# Crystals of three elements: calculated Young's modulus, volume per atom and density

For 7 crystals of three elements I calculated the Young's modulus, volume per atom and density with PET-OMat-S in UPET 0.3.1. The results are in the table that follows.

```
crystal       structure  Young's modulus (GPa)  volume per atom (Å³)  density (g/cm³)
Fe3Co3Ni2          P2/m                    171                  11.2             8.59
Co2Ir2C          P4/mmm                    205                  11.8            14.47
TiZnNi2         Heusler                    114                  12.6             7.59
RuWSi      half-Heusler                    194                  16.5            10.51
GdFePt             Imma                    144                  17.8            12.68
Fe2RuSn3           Imma                    132                  18.7             8.43
HfSnS4           P2_1/c                     84                  22.9             5.14
```

Of all entries, Co2Ir2C shows the highest Young's modulus (205 GPa), while HfSnS4 shows the lowest Young's modulus (84 GPa). I see a tendency for the density to follow the Young's modulus: where the Young's modulus is higher, the density is mostly higher too. An example against the trend: Fe3Co3Ni2 has a higher Young's modulus than GdFePt, 171 GPa compared with 144 GPa, and still a lower density, 8.59 g/cm³ compared with 12.68 g/cm³.